### Computed formation energy, maximum atomic spin moment and volume per atom of crystals that contain zinc

For 9 crystals that contain zinc, the formation energy, maximum atomic spin moment and volume per atom given here were obtained from calculations with PBE, performed in VASP. The mean atomic mass given in the table is not a result of the calculations. It follows directly from the chemical formula. Calculations with PBE ordinarily yield slightly enlarged volumes and, in consequence, slightly reduced densities.

| crystal | formation energy (eV/atom) | max. spin moment of an atom (μB) | mean atomic mass (u) | volume per atom (Å³) |
|---|---|---|---|---|
| Nd2Zn3Tl3 (Pmmm) | -0.205 | 3.18 | 137.2 | 25.00 |
| EuZn2As2 (P-3m1) | -0.683 | 6.58 | 86.5 | 22.05 |
| Zn5Al2Co6 (P6_3/mmc) | -0.069 | 1.28 | 56.5 | 13.03 |
| MnZn2Cd3O6 (Cm) | -1.196 | 4.22 | 51.6 | 14.74 |
| CaZn6CrAl3 (P6_3/mmc) | -0.046 | 2.63 | 51.4 | 17.50 |
| Ca3Mn2Zn2P4 (C2/m) | -0.613 | 3.14 | 44.1 | 19.85 |
| Li3MnZn2Ge2 (P-3m1) | -0.192 | 3.60 | 44.0 | 16.12 |
| Zn5CoO6 (Cm) | -1.299 | 2.53 | 40.2 | 12.35 |
| ZnCdNi4O8 (I-4m2) | -0.908 | 0.77 | 38.6 | 10.73 |

- Among the crystals in the table, EuZn2As2 has the largest maximum atomic spin moment, at 6.58 μB, and ZnCdNi4O8 has the smallest maximum atomic spin moment, at 0.77 μB.
- As a rule, though with some deviations, the crystals whose maximum atomic spin moment is larger are also those whose volume per atom is larger.
- A counterexample is provided by MnZn2Cd3O6 and Ca3Mn2Zn2P4. With a maximum atomic spin moment of 4.22 μB, MnZn2Cd3O6 exceeds the 3.14 μB of Ca3Mn2Zn2P4 in this respect, yet its volume per atom is smaller: 14.74 Å³, as opposed to 19.85 Å³ for Ca3Mn2Zn2P4.